Calculated outward shift of the neighbours and maximum shift of a host atom for point defects in crystals that contain gallium

Calculated outward shift of the neighbours and maximum shift of a host atom are given for 8 point defects in crystals that contain gallium. The calculations were done with CHGNet 0.3.0+D3(BJ) in the chgnet package.

| crystal | crystal structure | defect | mean outward shift of neighbours (Å) | max. shift of a host atom (Å) |
|---|---|---|---|---|
| Ga5P4N | R3m | P vacancy (site 4 of 4), cell of 29 atoms | -0.051 | 0.1 |
| AlGa4P5 | Imm2 | Ga vacancy (site 2 of 2), cell of 29 atoms | -0.376 | 0.4 |
| GaIn3TeSe3 | P3m1 | In-on-Te antisite, cell of 32 atoms | -0.505 | 0.5 |
| Al2Ga3In3N8 | P3m1 | Ga vacancy (site 3 of 3), cell of 47 atoms | 0.238 | 0.3 |
| GaIn2As3 | Imm2 | In-on-Ga antisite, cell of 30 atoms | 0.167 | 0.2 |
| Al2Ga4P3N3 | P3m1 | Ga-on-P antisite (site 2 of 3), cell of 36 atoms | 0.084 | 0.2 |
| GaIn3As4 | Amm2 | As vacancy (next to 1 Ga and 3 In), cell of 31 atoms | -0.274 | 0.4 |
| Ga2In2Se3S | R3m | Ga vacancy (next to 1 In and 3 S), cell of 31 atoms | -0.355 | 0.6 |

The outward shift of the neighbours ranges from -0.505 Å for the In-on-Te antisite in GaIn3TeSe3 to 0.238 Å for the Ga vacancy in Al2Ga3In3N8. In most cases, a larger maximum shift of a host atom goes with a smaller outward shift of the neighbours. Exceptions may occur. The Ga vacancy in Al2Ga3In3N8 is an exception. Its maximum shift of a host atom is larger than that of the P vacancy in Ga5P4N (0.3 Å against 0.1 Å). Yet its outward shift of the neighbours, 0.238 Å, is larger than that of the P vacancy in Ga5P4N, -0.051 Å. The crystals that contain nitrogen number 3. A mean outward shift of the neighbours of 0.090 Å is found for them, against -0.269 Å for the rest.